**Table of maximum atomic spin moment and maximum gap near the Fermi level for nitrogen-doped crystals**

The data cover 6 nitrogen-doped crystals. Their maximum atomic spin moment and maximum gap near the Fermi level were computed in the unnamed code at the HSEsol level. Atomic positions and cells were relaxed beforehand with PBE.

```
crystal	crystal structure	defect	max. spin moment of an atom (μB)	max. gap near the Fermi level (eV)
Sr2ZrHfO6	I4/m	N-doped, cell of 30 atoms	0.715	3.4
SiO2	I-42d	N-doped, cell of 24 atoms	0.550	3.6
LaHf2AgO6	Pmn2_1	N-doped, cell of 40 atoms	0.485	2.2
Y2O3	C2/m	N-doped, cell of 30 atoms	0.737	2.8
SnSO	P2_13	N-doped, cell of 48 atoms	0.702	0.5
Mg4ZnO5	R-3m	N-doped, cell of 40 atoms	0.562	3.2
```

No clear link between the maximum gap near the Fermi level and the maximum atomic spin moment appears in these data. The maximum gap near the Fermi level ranges from 0.5 eV for N-doped SnSO to 3.6 eV for N-doped SiO2.